Results for films that contain titanium: density of states near the Fermi level and work function

This table gathers calculated values of the density of states near the Fermi level and work function for 17 films that contain titanium. All of them come from rev-vdW-DF2 calculations run in VASP. Before these calculations, the crystal structures had been relaxed with a different method, PBEsol.

| crystal | crystal structure | film | DOS within 0.2 eV of the Fermi level (states/eV per atom) | work function (eV) |
|---|---|---|---|---|
| HfTiC2(110) | P4/mmm | 11.2 Å | 0.193 | 4.5 |
| TiTaC2(11-20) | R-3m | 9.3 Å | 0.379 | 4.3 |
| TiN(110) | rock salt | 8.9 Å | 0.411 | 3.4 |
| Zr3Ti2B10(11-20) | – | 8 Å, Ti at the surface | 0.482 | 4.8 |
| TiCuO2(11-20) | R-3m | 8.7 Å | 0.523 | 3.6 |
| TiNbSi2(010) | Immm | 4.5 Å | 0.587 | 4.0 |
| TiPdSi2(010) | P2_1/m | 7.0 Å | 0.609 | 4.7 |
| ZrTiSi2(100) | Pmn2_1 | 7.4 Å | 0.620 | 4.0 |
| TiGe2(100) | Fddd | 5.0 Å | 0.748 | 4.2 |
| TiGaSb(100) | Fdd2 | 5.3 Å | 0.779 | 4.6 |
| Ti8Mn4C3O3(110) | – | 7 Å, Mn at the surface | 0.816 | 3.9 |
| TiSi(001) | Pnma | 9.9 Å | 0.860 | 4.3 |
| TiRh2W(110) | P4/mmm | 9.8 Å | 1.095 | 4.6 |
| TiSe(10-10) | NiAs type | 8.7 Å | 1.221 | 4.1 |
| Ti4CO(110) | – | 7 Å, Ti at the surface | 1.238 | 3.5 |
| Ti2W3(100) | C2/m | 6.4 Å | 1.249 | 4.6 |
| TiNb(100) | Cmmm | 9.7 Å | 1.455 | 3.7 |

The values for work function and density of states near the Fermi level appear unrelated in this table. Of the crystals in the table, TiNb(100) has the highest density of states near the Fermi level, at 1.455 states/eV per atom, and HfTiC2(110) the lowest density of states near the Fermi level, at 0.193 states/eV per atom.